## Crystals of two elements: density and mean nearest-neighbour distance

Below are 12 crystals of two elements. The density and mean nearest-neighbour distance in the table come from PET-OMAD-S calculations run in UPET. The calculations do not produce the mean atomic mass. It is taken from the formula.

| crystal | density (g/cm³) | mean nearest-neighbour distance (Å) | mean atomic mass (u) |
|---|---|---|---|
| Pt3W (I4/mmm) | 21.34 | 2.7432 | 192 |
| ScBe5 (P6/mmm) | 2.43 | 2.2515 | 15 |
| AuPd2 (CdI2 type) | 14.78 | 2.7614 | 137 |
| Ta3V (P2/m) | 14.84 | 2.7300 | 148 |
| Au3Pt (Cu3Au type) | 19.93 | 2.8501 | 196 |
| NiH (rock salt) | 8.02 | 1.8350 | 30 |
| AlSb (wurtzite) | 4.24 | 2.6615 | 74 |
| Ta2Se3 (P2_1/m) | 10.26 | 2.5653 | 120 |
| GeSn3 (R3m) | 5.62 | 2.6973 | 107 |
| Au3Pd (I4/mmm) | 17.81 | 2.8345 | 174 |
| ZnAl (Cmmm) | 4.83 | 2.6724 | 46 |
| RbI (rock salt) | 3.63 | 3.6474 | 106 |

The extremes of the density are Pt3W at 21.34 g/cm³ and ScBe5 at 2.43 g/cm³. There is a tendency for the mean atomic mass to be higher where the density is higher. NiH has a higher density than RbI (8.02 g/cm³ vs. 3.63 g/cm³), yet the mean atomic mass of NiH is lower: 30 u vs. 106 u. The volume per atom explains why RbI ends up less dense than NiH despite its heavier atoms: 48.522 Å³ versus 6.179 Å³. With density equal to mean atomic mass over volume per atom, the larger volume decides the comparison. Averaged over the 3 entries that contain gold, the density is 17.51 g/cm³. The remaining crystals average 8.36 g/cm³.